### Calculated density, formation energy and volume per atom for crystals of two elements

Values of density, formation energy and volume per atom for 18 crystals of two elements. They were calculated in UPET with PET-OMAD-S. The column for mean atomic mass is not computed. It is taken from the chemical formula.

| crystal | structure | mean atomic mass (u) | density (g/cm³) | formation energy (eV/atom) | volume per atom (Å³) |
|---|---|---|---|---|---|
| MgW2 | cubic Laves | 130.7 | 12.3 | 0.497 | 17.684 |
| NbAg | Pmma | 100.4 | 9.8 | 0.288 | 17.021 |
| BaGe | P6_3/mmc | 105.0 | 3.8 | 0.207 | 45.897 |
| BeTe | rock salt | 68.3 | 6.1 | 0.078 | 18.625 |
| TiTa2 | Cmcm | 136.6 | 13.2 | 0.054 | 17.167 |
| AgSe | rock salt | 93.4 | 7.9 | -0.016 | 19.541 |
| Au3Pd | Cu3Au type | 174.3 | 17.8 | -0.080 | 16.263 |
| Nb2Mo | I4/mmm | 93.9 | 9.3 | -0.101 | 16.733 |
| WAs2 | C2/m | 111.2 | 11.0 | -0.109 | 16.744 |
| IrMo | R-3m | 144.1 | 16.4 | -0.120 | 14.628 |
| AlCu3 | Cu3Au type | 54.4 | 7.6 | -0.189 | 11.956 |
| BeTe | zinc blende | 68.3 | 5.1 | -0.350 | 22.129 |
| BaSi2 | P6/mmm | 64.5 | 4.4 | -0.392 | 24.409 |
| Mg3As2 | Pn-3m | 44.6 | 3.2 | -0.442 | 23.400 |
| GaS | I4/mcm | 50.9 | 4.2 | -0.498 | 19.914 |
| Ga2Se3 | P6_122 | 75.3 | 5.1 | -0.534 | 24.590 |
| Pd2Si | P6_3/mmc | 80.3 | 9.6 | -0.605 | 13.868 |
| Na2S | antifluorite | 26.0 | 1.9 | -1.072 | 22.962 |

Volume per atom ranges from 11.956 Å³ for AlCu3 to 45.897 Å³ for BaGe. The volume per atom mostly runs against the density. A higher density tends to mean a smaller volume per atom. Compare TiTa2 with AlCu3. TiTa2 has the higher density (13.2 g/cm³ against 7.6 g/cm³), but its volume per atom is larger (17.167 Å³ against 11.956 Å³). TiTa2 is denser than AlCu3 although it has the larger volume per atom. The reason is the heavier atoms of TiTa2: 136.6 u on average against 54.4 u.